For 8 crystals that contain oxygen, the table gives the band gaps as calculated with TPSS in VASP. Before these calculations, the structures were relaxed with PBEsol. Unlike the other columns, the mean atomic mass is taken from the formula, not from the calculations. The calculations say nothing about whether each of these crystals can be made. Some of them have so far existed only on paper.

```
crystal            structure  band gap (eV)  mean atomic mass (u)
SrNbO3      cubic perovskite           0.00                 45.70
TiWO4                   Cmmm           0.00                 49.28
MgZn2CdO4                 P1           0.88                 41.43
Zr3PbO8                 Cmmm           1.63                 50.74
CaTi4P6O24               R-3           3.07                 22.90
HfTiO4                  Pnc2           3.29                 48.39
CaZr2PbO6               Pmm2           3.42                 52.57
HfSiO4                I4_1/a           5.04                 45.10
```

The table shows no clear relation between mean atomic mass and band gap. For TiWO4 and HfTiO4, the mean atomic mass is almost the same (49.28 u and 48.39 u), while the band gap is 0.00 eV for the first and 3.29 eV for the second.